What follows is a table of 13 crystals of space group I4/mmm that contain oxygen with their volume per atom and band gap, each value calculated with optB88-vdW in SIESTA 5.4.2.

| crystal | volume per atom (Å³) | band gap (eV) |
|---|---|---|
| SrO2 | 14.3 | 2.7 |
| Ca5Se4O | 23.9 | 1.9 |
| K2SrSb2O7 | 14.9 | 0.0 |
| CsO2 | 22.6 | 0.0 |
| Na5In3O4 | 17.4 | 0.0 |
| CuO | 9.5 | 0.0 |
| CaO2 | 12.4 | 2.6 |
| Ta2O5 | 19.1 | 1.6 |
| BaO2 | 16.9 | 2.5 |
| La2CuO4 | 14.5 | 0.0 |
| Ba2HfO4 | 16.9 | 3.5 |
| Na5Ag3O4 | 16.0 | 0.3 |
| Mg2ZnO3 | 9.8 | 2.5 |

In this set of crystals, knowing the band gap tells you little about the volume per atom. Take CaO2 2.6 eV, SrO2 2.7 eV, BaO2 2.5 eV, where one element moves down its group and the rest stay the same. The band gap changes direction along the way.